A table of crystals of space group P1 with their formation energy, mean nearest-neighbour distance and band gap

The table covers 6 crystals of space group P1. Its columns give the formation energy, mean nearest-neighbour distance and band gap, computed with PBEsol in VASP. Expect PBEsol band gaps to be smaller than measured ones, as a rule.

```
crystal,formation energy (eV/atom),mean nearest-neighbour distance (Å),band gap (eV)
ScAl6GaN8,-1.39,1.904,3.6
ZrHf2Si3N8,-1.28,1.805,2.6
BeAg2SiS4,-0.54,2.188,1.6
Al2Ga4PN5,-0.69,1.948,1.3
Ag2Au3Pt5,0.04,2.775,0.0
Li6Sb2Se5S,-0.86,2.539,1.7
```

Here band gap and formation energy mostly move in opposite directions. A larger band gap usually comes with a lower formation energy. BeAg2SiS4 and Al2Ga4PN5 break the pattern. With 1.6 eV against 1.3 eV, BeAg2SiS4 has the larger band gap. Its formation energy of -0.54 eV/atom is higher than the -0.69 eV/atom of Al2Ga4PN5.

The highest formation energy belongs to Ag2Au3Pt5, with 0.04 eV/atom. The lowest formation energy belongs to ScAl6GaN8, with -1.39 eV/atom. 3 crystals in the table contain nitrogen. Their mean formation energy is -1.12 eV/atom. The rest average -0.45 eV/atom.